**Crystals of space group R-3, density, band gap and degree of spin polarisation near the Fermi level**

This entry collects 8 crystals of space group R-3. For each one I list the density, band gap and degree of spin polarisation near the Fermi level, calculated in VASP at the PBEsol level.

| crystal | density (g/cm³) | band gap (eV) | degree of spin polarisation (%) |
|---|---|---|---|
| Ba2LaIrO6 | 7.55 | 0.00 | 78 |
| AlRuBi2O6 | 9.29 | 0.00 | 86 |
| AlIn2RuO6 | 7.06 | 0.00 | 95 |
| NbMnB2O6 | 4.47 | 0.00 | 100 |
| BaMoB2O6 | 4.68 | 0.00 | 100 |
| Y2AlNiO6 | 5.86 | 0.00 | 100 |
| CaSc2FeO6 | 4.05 | 0.00 | 100 |
| BaSc2FeO6 | 4.84 | 0.00 | 100 |

- AlRuBi2O6 has the highest density in the table (9.29 g/cm³), and CaSc2FeO6 has the lowest density (4.05 g/cm³).
- Where the degree of spin polarisation near the Fermi level is higher, the density is usually lower. The rule is not strict.
- Compare AlRuBi2O6 and Ba2LaIrO6. The degree of spin polarisation near the Fermi level of AlRuBi2O6 is higher (86 % against 78 %), and still its density is higher (9.29 g/cm³ against 7.55 g/cm³).